## Lattice parameter a and density across crystals of space group Im-3m that contain molybdenum

The lattice parameter a and density of 8 crystals of space group Im-3m that contain molybdenum were calculated with EAM in LAMMPS 22 Jul 2025 and are gathered in the table that follows. The mean atomic mass needs no calculation of this kind, since it is fixed by the formula of each crystal.

| crystal | a (Å) | density (g/cm³) | mean atomic mass (u) |
|---|---|---|---|
| Au7Mo | 6.50 | 17.83 | 184.3 |
| W3Mo5 | 6.33 | 13.52 | 128.9 |
| Ta3Mo5 | 6.40 | 12.95 | 127.8 |
| WMo7 | 6.31 | 11.32 | 106.9 |
| AgMo7 | 6.34 | 10.15 | 97.4 |
| FeMo7 | 6.24 | 9.94 | 90.9 |
| TiMo7 | 6.32 | 9.45 | 89.9 |
| Fe5Mo3 | 5.94 | 8.97 | 70.9 |

As a rule, though with exceptions, a crystal whose density is higher also has a larger lattice parameter a. Not every pair follows it, however. For W3Mo5 the density is 13.52 g/cm³ and for Ta3Mo5 it is 12.95 g/cm³, so W3Mo5 has the higher density, but its lattice parameter a of 6.33 Å is smaller than the 6.40 Å found for Ta3Mo5. Of the crystals in the table, Au7Mo has the largest lattice parameter a, at 6.50 Å, and Fe5Mo3 has the smallest, at 5.94 Å.